# The electron affinity and ionisation energy of sheets that contain hafnium

Below, the electron affinity and ionisation energy of 6 sheets that contain hafnium are shown. These values were obtained from revPBE calculations in Quantum ESPRESSO. Relaxation of the structures was done beforehand, with PBEsol.

```
crystal      electron affinity (eV)  ionisation energy (eV)
HfSe2                          4.79                     5.4
Hf3Se5S                        4.81                     5.5
Hf3Se2S4                       4.90                     5.9
ZrHf2Ti2S10                    5.39                     6.0
Hf3SeS5                        4.92                     6.1
HfS2                           4.96                     6.3
```

- The electron affinity ranges from 4.79 eV for HfSe2 to 5.39 eV for ZrHf2Ti2S10.
- In most cases, a higher ionisation energy goes with a larger electron affinity. Exceptions may occur.
- Against this tendency, the electron affinity of Hf3SeS5 (4.92 eV) is smaller than that of ZrHf2Ti2S10 (5.39 eV), although Hf3SeS5 has a higher ionisation energy (6.1 eV against 6.0 eV).